### Table: change in volume per atom and distance to the site's neighbours for point defects in crystals that contain carbon

All values below come from MACE-MPA-0 calculations in MACE and give the change in volume per atom and distance to the site's neighbours of 12 point defects in crystals that contain carbon.

```
crystal      crystal structure                                                              defect  change in volume (%)  mean distance to neighbours (Å)
MoSiC2                   P-4m2                                           P-doped, cell of 32 atoms                 −2.03                           1.8281
TiTaSi2C4                 P3m1                                                               25% P                 −1.57                           1.8962
MoC                    WC type                                                            5.56% Fe                 −1.22                           2.1274
Zr2Hf3C2N3                 R3m                                                            16.7% Ta                 −0.81                           2.2710
Si7SnC8                     Pm                                                             6.25% N                 −0.57                           1.9527
Si3GeSn2C4                 R3m                                           N-doped, cell of 30 atoms                 −0.44                           1.8366
ZrSiC2                  P6_3mc  Nb-doped, +1% biaxial strain in the (0001) plane, cell of 32 atoms                 −0.05                           2.0493
Ta3Al2Mo3C4               P3m1                                                            11.1% Nb                  0.71                           2.1838
SnGeSiC                   P3m1                                                               25% B                  1.38                           1.9374
Hf4TaC5                   I4/m                                                               5% Cl                  1.91                           2.5231
Zr5HfCN5                  P3m1                                           S-doped, cell of 36 atoms                  2.37                           2.5326
Zr6CN5                    P2/m                                           P-doped, cell of 24 atoms                  3.41                           2.4606
```

The change in volume per atom is largest for P-doped Zr6CN5, at 3.41 %, and smallest for P-doped MoSiC2, at −2.03 %. Across the table, distances to the site's neighbours and changes in volume per atom mostly rise together.

Compare Zr2Hf3C2N3 with 16.7% Ta with SnGeSiC with 25% B: the distance to the site's neighbours of Zr2Hf3C2N3 with 16.7% Ta is larger at 2.2710 Å (against 1.9374 Å), but its change in volume per atom of −0.81 % is smaller than the 1.38 % of SnGeSiC with 25% B. MoC with 5.56% Fe and N-doped Si3GeSn2C4 likewise go against the tendency. The distance to the site's neighbours of MoC with 5.56% Fe is larger (2.1274 Å against 1.8366 Å), while its change in volume per atom is smaller (−1.22 % against −0.44 % for N-doped Si3GeSn2C4). Averaged over the 3 crystals that contain nitrogen, the change in volume per atom is 1.66 %. The others average −0.21 %.